We look at 7 crystals of four elements. The table gives their density of states near the Fermi level and Fermi velocity. The values were calculated in VASP 6.6.1 with PBEsol+SOC. The structures used here come from an earlier relaxation with PBEsol. The mean atomic mass was worked out from the formula. It is not a result of the calculations.

| crystal | DOS within 0.2 eV of the Fermi level (states/eV per atom) | mean atomic mass (u) | mean Fermi velocity (×10⁵ m/s) |
|---|---|---|---|
| TiGeSnC (P3m1) | 0.69 | 62.8 | 2.71 |
| GeSnPbC (P3m1) | 0.50 | 102.6 | 6.57 |
| HfGeSnC (P3m1) | 0.48 | 95.5 | 3.72 |
| AuAsPI (Pmm2) | 0.47 | 107.4 | 7.10 |
| TaGeSnC (P3m1) | 0.47 | 96.1 | 4.39 |
| CuAsPI (Pmm2) | 0.38 | 74.1 | 7.02 |
| AgAsPI (Pmm2) | 0.37 | 85.2 | 7.05 |

TiGeSnC has the highest density of states near the Fermi level in the table, 0.69 states/eV per atom. The lowest density of states near the Fermi level belongs to AgAsPI, with 0.37 states/eV per atom. Sort the crystals by density of states near the Fermi level. The Fermi velocity then mostly falls. So a higher density of states near the Fermi level tends to mean a lower Fermi velocity. The trend has exceptions. One is AuAsPI. Its density of states near the Fermi level is 0.47 states/eV per atom, above the 0.38 states/eV per atom of CuAsPI. But its Fermi velocity, 7.10 ×10⁵ m/s, is higher than the 7.02 ×10⁵ m/s of CuAsPI.